**Tantalum vacancies and their density of states near the Fermi level and defect formation energy**

We calculated the density of states near the Fermi level and defect formation energy of 12 tantalum vacancies. The method was PBEsol. The calculations ran in VASP.

```
crystal	crystal structure	defect	DOS within 0.4 eV of the Fermi level (states/eV per atom)	defect formation energy (eV)
Ta5As4	I4/m	Ta vacancy (13-fold site), cell of 26 atoms	0.5	1.955
Ta3Nb3C2N4	Cm	Ta vacancy (next to 1 C and 5 N), cell of 35 atoms	0.3	2.520
TaMo	Cmmm	Ta vacancy, cell of 31 atoms	0.8	3.762
TaSiC2	R3m	Ta vacancy, cell of 27 atoms	0.2	3.783
Ta3AlC2	P6_3/mmc	Ta vacancy (3-fold site), cell of 47 atoms	0.3	3.816
TaW6Mo	P2/m	Ta vacancy, cell of 31 atoms	0.5	3.993
TiTaC	Imma	Ta vacancy, cell of 23 atoms	0.6	4.265
Ta2C	CdI2 type	Ta vacancy, −1.5% biaxial strain in the (0001) plane, cell of 26 atoms	0.4	4.321
TaCr2	P6_3/mmc	Ta vacancy, cell of 35 atoms	0.9	4.917
TaNbRu6	P4/mmm	Ta vacancy, cell of 31 atoms	1.2	4.937
TaMoC2	P-6m2	Ta vacancy, cell of 35 atoms	0.5	4.984
TaB	rock salt	Ta vacancy, cell of 31 atoms	0.2	7.144
```

- In this table the defect formation energy and the density of states near the Fermi level show no clear relation.
- The defect formation energy of the Ta vacancy in TaMo is 3.762 eV, close to the 3.816 eV of the Ta vacancy in Ta3AlC2. Yet the density of states near the Fermi level of the Ta vacancy in TaMo is 0.8 states/eV per atom, while that of the Ta vacancy in Ta3AlC2 is 0.3 states/eV per atom.
- No crystal in the table has a defect formation energy above that of the Ta vacancy in TaB, which is 7.144 eV. No crystal has one below that of the Ta vacancy in Ta5As4, which is 1.955 eV.